**Calculated band gap, ionisation energy and electron affinity of films with (11-20) faces that contain antimony**

In the table, 8 films with (11-20) faces that contain antimony appear with their band gap, ionisation energy and electron affinity. Each value was calculated with LDA in CP2K. We took the crystal structures as previously relaxed with PBEsol.

| crystal | crystal structure | film | band gap (eV) | ionisation energy (eV) | electron affinity (eV) |
|---|---|---|---|---|---|
| AlInSbAs(11-20) | P3m1 | 4.3 Å | 1.661 | 5.49 | 3.828 |
| NaSbTe2(11-20) | R-3m | 8.7 Å | 0.794 | 4.80 | 4.011 |
| GaInSbP(11-20) | P3m1 | 8.4 Å | 1.079 | 5.13 | 4.050 |
| AlGa2InSb4(11-20) | P3m1 | 6.6 Å | 0.458 | 5.08 | 4.624 |
| GaInSbAs(11-20) | P3m1 | 6.4 Å | 0.358 | 5.04 | 4.679 |
| AlIn2Sb2P(11-20) | P3m1 | 6.5 Å | 0.378 | 5.13 | 4.755 |
| Ga2InSbAs2(11-20) | P3m1 | 6.3 Å | 0.156 | 4.92 | 4.763 |
| AlIn4Sb2P3(11-20) | R3m | 6.4 Å | 0.371 | 5.20 | 4.832 |

The table showed a tendency for the band gap to be smaller in crystals whose electron affinity was larger. One exception was GaInSbP(11-20). Its electron affinity of 4.050 eV was larger than the 4.011 eV of NaSbTe2(11-20), but its band gap of 1.079 eV was larger than the 0.794 eV of NaSbTe2(11-20).